This table lists the basal-plane product of resistivity and mean free path and volume per atom of 8 crystals that contain platinum, as calculated with PBEsol in the unnamed code.

| crystal | structure | basal-plane product of resistivity and mean free path (×10⁻¹⁶ Ω m²) | volume per atom (Å³) |
|---|---|---|---|
| CuPt | P4/mmm | 5.9 | 13.26 |
| PtRu | WC type | 5.2 | 14.21 |
| CaPtO2 | R-3m | 10.3 | 14.63 |
| AuPt3 | I4/mmm | 6.4 | 15.49 |
| AuPt | P4/nmm | 7.1 | 15.99 |
| PtGe | NiAs type | 7.6 | 16.94 |
| In3Pt2 | P-3m1 | 15.7 | 19.81 |
| SrGa3Pt | I4mm | 10.7 | 20.11 |

In most cases, the crystals whose volume per atom is larger also have a larger basal-plane product of resistivity and mean free path. Not every pair follows this. For AuPt, the volume per atom is larger than for CaPtO2 (15.99 Å³ against 14.63 Å³), but the basal-plane product of resistivity and mean free path is smaller (7.1 ×10⁻¹⁶ Ω m² against 10.3 ×10⁻¹⁶ Ω m²). With 15.7 ×10⁻¹⁶ Ω m², In3Pt2 has the largest basal-plane product of resistivity and mean free path listed, while PtRu has the smallest at 5.2 ×10⁻¹⁶ Ω m².